Point defects in crystals that contain oxygen compared by defect formation energy and gap between filled and empty levels

Using the unnamed code with r2SCAN+D3(BJ)-ATM, we computed the defect formation energy and gap between filled and empty levels of 11 point defects in crystals that contain oxygen. The table summarizes the results.

| crystal | crystal structure | defect | defect formation energy (eV) | gap between filled and empty levels (eV) |
|---|---|---|---|---|
| Na3ClO | Pm-3m | O vacancy, cell of 39 atoms | 5.58 | 1.52 |
| Cd2SnO4 | Pbam | O vacancy (5-fold site), cell of 27 atoms | 3.96 | 0.34 |
| Sr3GeO5 | P-43m | O interstitial, cell of 37 atoms | -0.24 | 3.06 |
| SnSiO4 | C222_1 | O vacancy (site 2 of 2), cell of 23 atoms | 3.74 | 3.65 |
| Ba2ZrTiO6 | P4mm | Ti vacancy, cell of 39 atoms | 16.95 | 0.00 |
| GeO2 | P3_221 | O interstitial, cell of 28 atoms | 2.02 | 3.31 |
| InHO2 | Pmn2_1 | O vacancy (site 2 of 2), cell of 31 atoms | 4.54 | 2.05 |
| ThSO | P4/nmm | O vacancy, cell of 23 atoms | 6.41 | 0.52 |
| Mg2ZnCdO4 | Pmm2 | O vacancy (site 2 of 4), cell of 31 atoms | 5.60 | 2.43 |
| La2LuScO6 | Pm | O vacancy (site 4 of 6), cell of 29 atoms | 6.77 | 0.72 |
| ScZnAlO4 | R3m | O vacancy (next to 3 Sc and 1 Zn), −3% biaxial strain in the (0001) plane, cell of 27 atoms | 6.01 | 2.45 |

Crystals with a higher defect formation energy tend to have a smaller gap between filled and empty levels. Compare the O vacancy in ScZnAlO4 and the O vacancy in Cd2SnO4: the O vacancy in ScZnAlO4 has the higher defect formation energy, 6.01 eV against 3.96 eV, yet its gap between filled and empty levels of 2.45 eV is larger than the 0.34 eV found for the O vacancy in Cd2SnO4. Here too the tendency fails, for the O vacancy in SnSiO4 and the O interstitial in Sr3GeO5. The O vacancy in SnSiO4 has the higher defect formation energy (3.74 eV against -0.24 eV), and still its gap between filled and empty levels is larger (3.65 eV against 3.06 eV for the O interstitial in Sr3GeO5). Of all entries, the Ti vacancy in Ba2ZrTiO6 has the highest defect formation energy, at 16.95 eV, and the O interstitial in Sr3GeO5 the lowest, at -0.24 eV. All defects are taken as neutral. Their energies refer to atoms exchanged with the pure elements.